## Crystals that contain silicon: calculated volume per atom and density

For 20 crystals that contain silicon, the table gives the volume per atom and density as we calculate them with PBE, using VASP. The mean atomic mass does not come from the calculations: it follows from the formula.

```
crystal,volume per atom (Å³),mean atomic mass (u),density (g/cm³)
Si2C3 (I4/mmm),8.41,18.4,3.64
KSiH (P4/nmm),21.82,22.7,1.73
Si3B (P-62m),13.57,23.8,2.91
Si5O (F-43m),14.51,26.1,2.98
ZnSi2N (P3m1),13.28,33.9,4.24
CoSi4 (P6/mmm),14.82,34.3,3.84
Si6As (Im-3m),25.69,34.8,2.25
Ca5SiP2 (P4/mmm),34.81,36.3,1.73
Si5Se (P-62m),22.88,36.6,2.65
Si5Br2 (P4/mmm),22.48,42.9,3.17
Si3Ge2 (Cmmm),23.38,45.9,3.26
RbSi2 (I4_1md),23.94,47.2,3.27
HgSi4 (I4/mmm),18.44,62.6,5.64
Zr4Si3 (P-43m),24.88,64.2,4.28
Si3Sb2 (R-3m),21.47,65.6,5.07
Hf2SiOF2 (P4/mmm),13.96,73.2,8.70
SiSbSe (P6/mmm),23.13,76.3,5.48
TaSi2 (R3m),19.53,79.0,6.72
WSiGe4 (P4/mmm),18.68,83.7,7.44
Si3Bi2TeSe2 (P4/mmm),24.61,98.5,6.64
```

In most cases, a higher density goes with a higher mean atomic mass. The tendency does not hold for Si2C3 and Ca5SiP2. Although Si2C3 has the higher density of the two, 3.64 g/cm³ against 1.73 g/cm³, its mean atomic mass of 18.4 u is lower than the 36.3 u of Ca5SiP2. For Ca5SiP2 the mean atomic mass is higher than for Si2C3, yet the density is lower. This follows from the volume per atom, 34.81 Å³ against 8.41 Å³.